The table lists 11 films that contain nickel with their density of states near the Fermi level and net spin moment per atom, calculated with PBEsol in Quantum ESPRESSO.

```
crystal        crystal structure                    film  DOS within 0.2 eV of the Fermi level (states/eV per atom)  net moment per atom (μB)
FeNiB2(010)               Pmc2_1                  11.7 Å                                                      0.509                     0.199
VNiP(110)           half-Heusler                   5.7 Å                                                      0.929                     0.262
Ni2Cu(110)                     –  7 Å, Cu at the surface                                                      1.219                     0.339
Ni3S2O(001)                    –  14 Å, O at the surface                                                      0.689                     0.402
Ni4AuPt(110)                   –  8 Å, Au at the surface                                                      1.596                     0.509
NiPt(10-10)                 R-3m                   4.6 Å                                                      1.753                     0.594
Ni2Pd(001)                  C2/c                   4.2 Å                                                      1.894                     0.619
CoNi2(0001)                P-3m1                  12.0 Å                                                      1.265                     1.042
MnNi2Ge(110)             Heusler                   4.0 Å                                                      0.680                     1.180
Fe3Ni2Pt(100)               Pmma                   3.6 Å                                                      1.013                     1.791
Fe3Ni2(110)                 C2/m                   3.8 Å                                                      1.040                     2.003
```

Net spin moment per atom: maximum for Fe3Ni2(110) (2.003 μB), minimum for FeNiB2(010) (0.199 μB). In this set, the density of states near the Fermi level and the net spin moment per atom appear unrelated.